### Calculated product of resistivity and mean free path and volume per atom of crystals that contain germanium

The table lists product of resistivity and mean free path and volume per atom for 11 crystals that contain germanium. All values were calculated with r2SCAN in VASP.

| crystal | resistivity × mean free path (×10⁻¹⁶ Ω m²) | volume per atom (Å³) |
|---|---|---|
| TaNbGe2 (P-6m2) | 11.394 | 21.9 |
| TiSiGe (Fdd2) | 13.039 | 14.9 |
| TiNbSiGe (Cmm2) | 13.087 | 15.8 |
| W2Ge3 (I4/mmm) | 13.279 | 15.1 |
| HfTiSiGe (Cmm2) | 14.906 | 16.7 |
| PtGe (wurtzite) | 15.149 | 18.1 |
| WGeC2 (R3m) | 15.778 | 12.5 |
| LaAl2Ge2 (P-3m1) | 18.561 | 22.4 |
| WMoSiGe (Pmm2) | 19.665 | 15.4 |
| WSiGe (Fdd2) | 20.282 | 14.2 |
| TiGe (P6_3/mmc) | 53.493 | 21.4 |

Product of resistivity and mean free path ranges from 11.394 ×10⁻¹⁶ Ω m² for TaNbGe2 up to 53.493 ×10⁻¹⁶ Ω m² for TiGe. Product of resistivity and mean free path does not follow volume per atom in any clear way here.

These results say nothing about whether every crystal here can be made. Some are known only on paper.